Table of band gap and net spin moment per atom for crystals that contain copper

The band gap and net spin moment per atom of 6 crystals that contain copper are listed below. They were computed with the unnamed code, using r2SCAN+rVV10. Before these calculations, the structures were relaxed with r2SCAN. The mean atomic mass depends only on the formula, not on the calculations.

```
crystal               mean atomic mass (u)  band gap (eV)  net moment per atom (μB)
Na4CuPdF8 (P-1)                      29.57            1.2                     0.071
TiFeCu2Se4 (I-42m)                   68.34            0.5                     0.000
FeCu2GeSe4 (I-42m)                   71.43            0.2                     0.000
Ti4Al3CoCu8 (P4/mmm)                 52.48            0.0                     0.324
NbCoCu (Imma)                        71.80            0.0                     0.738
Zn2Ni5Cu (I4/mmm)                    60.97            0.0                     0.232
```

Crystals with a larger band gap mostly have a smaller net spin moment per atom. There are exceptions. The tendency fails for Na4CuPdF8 and FeCu2GeSe4. Of the two, Na4CuPdF8 has the larger band gap, with 1.2 eV against 0.2 eV. But the net spin moment per atom of Na4CuPdF8 is larger: 0.071 μB against 0.000 μB.